## Computed band gap and effective electron mass for a set of crystals that contain barium

Here we compare 10 crystals that contain barium in terms of their band gap and effective electron mass. The values were computed with PBE+U, using SIESTA. Before these calculations, all structures were relaxed with PBEsol. The mean atomic mass column needs no calculation, since it is fixed by the formula of each crystal.

| crystal | band gap (eV) | electron mass (mₑ) | mean atomic mass (u) |
|---|---|---|---|
| BaTi2SnO6 (Amm2) | 2.08 | 1.0 | 44.78 |
| BaSrTi2O6 (R3m) | 2.51 | 0.9 | 41.67 |
| BaSrTi2O6 (Amm2) | 2.43 | 0.7 | 41.67 |
| BaSrZr2O6 (Imm2) | 3.48 | 0.6 | 50.34 |
| Ba3HfTi2O9 (P-3m1) | 2.41 | 0.6 | 55.35 |
| Ba3Hf2TiO9 (P-3m1) | 2.84 | 0.6 | 64.06 |
| BaSrHf2O6 (Imm2) | 3.91 | 0.6 | 67.79 |
| Ba3HfAl2O8 (Cm) | 2.85 | 0.5 | 55.17 |
| Ba2ZrSnO6 (P4/mmm) | 3.18 | 0.4 | 58.06 |
| BaSn2PbO6 (I4mm) | 0.85 | 0.2 | 67.79 |

The band gap is largest for BaSrHf2O6 (3.91 eV) and smallest for BaSn2PbO6 (0.85 eV). The mean atomic mass does not follow the band gap in any recognisable way across this set. Although BaSrTi2O6 (Amm2) and Ba3HfTi2O9 share nearly the same band gap (2.43 eV versus 2.41 eV), they differ clearly in mean atomic mass, at 41.67 u and 55.35 u.